## Worked example: elastic constant C33 and Poisson's ratio of crystals that contain phosphorus

Consider 8 crystals that contain phosphorus. For each of them, elastic constant C33 and Poisson's ratio were calculated with PET-MAD-S 1.6, using UPET 0.3.1, and the results are collected in the table.

```
crystal,C33 (GPa),Poisson's ratio
Al8Sb3As2P3 (P3m1),141.67,0.2676
In4AsP3 (P3m1),124.63,0.3019
In6PN5 (P3m1),201.34,0.3357
Be2PbP2 (P-3m1),134.63,0.2745
Al2SbP (P4/mmm),161.84,0.2769
Al5Sb2As2P (R3m),127.90,0.2636
GaIn2P3 (P3m1),139.50,0.2780
Ag3Bi2PSe6 (P-3m1),77.32,0.3423
```

The Poisson's ratio ranges from 0.2636 for Al5Sb2As2P up to 0.3423 for Ag3Bi2PSe6. Comparing elastic constant C33 with Poisson's ratio row by row, no consistent pattern appears. If only the 3 crystals that contain antimony are taken, the mean Poisson's ratio is 0.2694. Without them it is 0.3065.